For 8 crystals that contain nitrogen, volume per atom and density were calculated with AM05 in SIESTA, and the table gives the results. The mean atomic mass column follows directly from each formula.

```
crystal	volume per atom (Å³)	mean atomic mass (u)	density (g/cm³)
InAlN2 (C2/m)	10.7	42.45	6.611
ScN (P6_3/mmc)	13.2	29.48	3.699
ZrWN2 (P-6)	11.5	75.77	10.898
AlGa5N6 (P3m1)	11.3	38.30	5.606
ZrHfCN (P-6m2)	12.1	73.93	10.138
InAlN2 (P3m1)	13.1	42.45	5.376
Ta2NbCN2 (P-6m2)	10.8	82.47	12.681
In4As2PN (P1)	24.5	81.76	5.553
```

The volume per atom is largest for In4As2PN and smallest for InAlN2 (C2/m). As a rule, though not in every case, the crystals with a larger volume per atom have a lower density. ZrWN2 and InAlN2 (C2/m) go against this tendency. The volume per atom of ZrWN2 is 11.5 Å³ and that of InAlN2 (C2/m) is 10.7 Å³, but the density of ZrWN2, 10.898 g/cm³, is higher than that of InAlN2 (C2/m), 6.611 g/cm³. Heavier atoms explain why ZrWN2 is denser than InAlN2 (C2/m) even with a larger volume per atom. Its mean atomic mass is 75.77 u, against 42.45 u for InAlN2 (C2/m). Density values of 10.138 g/cm³ for ZrHfCN and 5.606 g/cm³ for AlGa5N6 give another exception: the density of ZrHfCN is higher, although its volume per atom is larger (12.1 Å³ against 11.3 Å³). The higher density of ZrHfCN compared with AlGa5N6, despite its larger volume per atom, comes from heavier atoms: a mean atomic mass of 73.93 u against 38.30 u.